## Minimum direct gap and electronic permittivity of crystals that contain zinc

Using the unnamed code and r2SCAN+D4, the minimum direct gap and electronic permittivity were calculated for 6 crystals that contain zinc, as listed in the table below. All calculations start from structures that had already been relaxed with r2SCAN.

```
crystal   structure  minimum direct gap (eV)  electronic relative permittivity
Mg5Zn2O7       C2/m                     4.48                             3.433
ZnS          P6_3mc                     2.72                             5.419
MgZn4O5        C2/m                     2.41                             4.343
MgZnO2         P3m1                     3.00                             3.743
ZnS             R3m                     2.76                             5.391
Zn2SeS          R3m                     2.06                             5.872
```

The minimum direct gap mostly falls as the electronic permittivity rises. ZnS (P6_3mc) and MgZn4O5 go against this: ZnS (P6_3mc) has an electronic permittivity of 5.419 and MgZn4O5 one of 4.343, but the minimum direct gap is 2.72 eV for ZnS (P6_3mc) and 2.41 eV for MgZn4O5, so that of ZnS (P6_3mc) is larger. On average, the electronic permittivity comes to 5.561 for the 3 crystals that contain sulfur and to 3.840 for the remaining ones.